Computed electron affinity, band gap and ionisation energy, films that contain tellurium

For 6 films that contain tellurium, electron affinity, band gap and ionisation energy were calculated with r2SCAN+D4, using VASP. The results are collected below. The calculations start from structures that had already been relaxed with r2SCAN.

| crystal | crystal structure | film | electron affinity (eV) | band gap (eV) | ionisation energy (eV) |
|---|---|---|---|---|---|
| MgTe(11-20) | wurtzite | 11.5 Å | 2.831 | 3.31 | 6.137 |
| YbTe(001) | rock salt | 6.2 Å | 2.863 | 2.33 | 5.190 |
| Bi2TeO2(101) | I4/mmm | 11.4 Å | 3.287 | 0.85 | 4.137 |
| CdTe(10-10) | wurtzite | 11.9 Å | 3.882 | 1.66 | 5.541 |
| Cd2TeSe(100) | P4/nmm | 4.2 Å | 3.987 | 0.97 | 4.955 |
| Hg2TeS(11-20) | R3m | 8.8 Å | 4.401 | 0.99 | 5.394 |

Crystals with larger band gaps mostly have higher ionisation energies as well. YbTe(001) and CdTe(10-10) go against this. YbTe(001) has the larger band gap (2.33 eV against 1.66 eV), yet its ionisation energy, 5.190 eV, is lower than that of CdTe(10-10), 5.541 eV. At 3.31 eV, the band gap of MgTe(11-20) is the largest in the table. At 0.85 eV, that of Bi2TeO2(101) is the smallest.